### Computed mean nearest-neighbour distance and birefringence: crystals of space group P6_3/mmc

For this exercise we took 6 crystals of space group P6_3/mmc and calculated their mean nearest-neighbour distance and birefringence with PBEsol, using VASP 6.6.1. The results are in the table.

\begin{tabular}{lrr}
\hline
crystal & mean nearest-neighbour distance (Å) & birefringence, extraordinary less ordinary index \\
\hline
Rb2S & 3.32 & -0.051 \\
C & 1.54 & 0.045 \\
RbMgBO3 & 1.75 & -0.060 \\
CsCdBr3 & 2.98 & 0.046 \\
K3Mo2IO7 & 2.14 & 0.015 \\
Al5C3N & 1.96 & 0.159 \\
\hline
\end{tabular}

Sorting the crystals by birefringence did not put the mean nearest-neighbour distance in any clear order. Of all the crystals, Rb2S had the largest mean nearest-neighbour distance (3.32 Å), while C had the smallest (1.54 Å).